## A table of minimum optical phonon frequency, elastic constant C44 and elastic constant C12 for crystals that contain lithium

Each row is one of 10 crystals that contain lithium, and the columns give its minimum optical phonon frequency, elastic constant C44 and elastic constant C12 as calculated with SevenNet-0 using SevenNet.

```
crystal      structure  min. optical phonon at Γ (cm⁻¹)  C44 (GPa)  C12 (GPa)
LiNiO2          P4/mmm                            154.8      61.52        107
Li2IrOsO6          R-3                             97.8      66.15         87
Li2TaPO6            R3                            192.2     127.73         73
LiMn6In3Sb3      P-6m2                             14.8      30.82         67
Sr2LiRuO6         I4/m                             64.9      30.20         61
Li7HfO6             R3                            142.6      50.82         48
Ba2LiScO4       P4/mmm                             65.7      23.13         42
LiAlSe2            R3m                             66.9      12.56         32
LiBiTe2           R-3m                             54.2      16.82         21
Li6Tl5Cd          P3m1                             18.0       5.18         18
```

Compare the minimum optical phonon frequency and elastic constant C44 columns: a higher minimum optical phonon frequency tends to go with a higher elastic constant C44. Not every pair follows this. For LiAlSe2 and LiMn6In3Sb3 the minimum optical phonon frequency is 66.9 cm⁻¹ and 14.8 cm⁻¹, and the elastic constant C44 is 12.56 GPa and 30.82 GPa, so LiAlSe2 has the higher minimum optical phonon frequency but the lower elastic constant C44.

Calculations like these do not tell us whether all of these crystals can be made. Some of them exist only on paper.